This table gives the shear modulus, mean nearest-neighbour distance and bulk modulus of 7 crystals that contain bismuth. Every value was computed with PET-OMat-S using UPET 0.3.1.

```
crystal,structure,shear modulus (GPa),mean nearest-neighbour distance (Å),bulk modulus (GPa)
Ga5Bi2Sb3,R3m,23.9,2.7174,38.20
Li2Mg2BiAs,P2_1/m,26.1,2.7386,41.50
Ni4Bi3AsP4,P1,36.6,2.3760,97.82
Al4Ni8BiSb3,Cm,40.6,2.4855,115.43
Zr3BiN,Cmcm,43.0,2.4434,108.71
NbBiO4,Cmmm,60.6,2.0688,148.58
B8BiSb3As4,I-4m2,87.8,2.1668,105.27
```

Sorting by mean nearest-neighbour distance shows a tendency: the larger the mean nearest-neighbour distance, the lower the shear modulus, with some departures. Consider Li2Mg2BiAs and Ga5Bi2Sb3. Although the mean nearest-neighbour distance of Li2Mg2BiAs is larger (2.7386 Å against 2.7174 Å), its shear modulus is higher: 26.1 GPa against 23.9 GPa. At 2.7386 Å, the mean nearest-neighbour distance of Li2Mg2BiAs is the largest listed. NbBiO4 sits at the other end with 2.0688 Å.